**Status of the minimum direct gaps calculations for crystals that contain silver**

In this round I calculated minimum direct gaps for 14 crystals that contain silver using GPAW with PBE0@PBE, and I list the values here. The starting point was a set of structures relaxed earlier with r2SCAN. I list the mean atomic mass for reference. It comes from the chemical formula, not from the calculations.

```
crystal               mean atomic mass (u)  minimum direct gap (eV)
Na3Ag3As2 (R-3m)                     67.80                      1.7
InAgSeS (I2_12_12_1)                 83.43                      1.8
TlAgSe (Pnma)                       130.41                      1.9
K3Ag3As2 (R-3m)                      73.84                      2.5
Ag3AsSe3 (R3c)                       90.78                      2.5
GaAgSeS (I2_12_12_1)                 72.16                      2.5
Rb3Ag3As2 (R-3m)                     91.23                      2.8
AgHgAsS3 (Cc)                        79.93                      2.9
AgAsO3 (R3m)                         46.16                      3.1
AlAgSeS (I2_12_12_1)                 61.47                      3.4
RbAgO (I4/mmm)                       69.78                      3.7
AgAuF4 (I4/mcm)                      63.47                      3.9
AgNO3 (R-3c)                         33.97                      4.3
AgReO4 (I4_1/a)                      59.68                      4.7
```

AgReO4 comes out with the largest minimum direct gap in the table, 4.7 eV, while the smallest minimum direct gap, 1.7 eV, belongs to Na3Ag3As2. I see a general tendency for a higher mean atomic mass to go with a smaller minimum direct gap. The trend does not hold for Rb3Ag3As2 and Na3Ag3As2. Although the mean atomic mass of Rb3Ag3As2 is higher (91.23 u compared with 67.80 u), its minimum direct gap of 2.8 eV is larger than the 1.7 eV of Na3Ag3As2. In the series Na3Ag3As2 1.7 eV, K3Ag3As2 2.5 eV, Rb3Ag3As2 2.8 eV, only one element changes, moving down a group, and the minimum direct gap rises at each step.